# Computed values of net spin moments per atom across crystals of space group P6/mmm

For 6 crystals of space group P6/mmm, the net spin moments per atom were calculated with LDA using VASP. The results are collected in the following table. The crystal structures used in these calculations had previously been relaxed with PBE. The mean atomic mass listed in the table is not a result of the calculations but follows directly from the chemical formula.

```
crystal     mean atomic mass (u)  net moment per atom (μB)
MgMn6Sn6                   82.01                       1.0
Cs2Mn3SeN2                 67.20                       1.7
FeNiSn2                    87.99                       0.4
LuMn6Sn6                   93.60                       0.9
FeCoSn2                    88.05                       0.4
ScMn6Sn6                   83.60                       0.9
```

Crystals with a larger net spin moment per atom tend to have a lower mean atomic mass, although the relation is not strict. The tendency does not hold for LuMn6Sn6 and FeNiSn2: with 0.9 μB the net spin moment per atom of LuMn6Sn6 is larger than the 0.4 μB of FeNiSn2, while the mean atomic mass of LuMn6Sn6, 93.60 u, is higher than that of FeNiSn2, 87.99 u.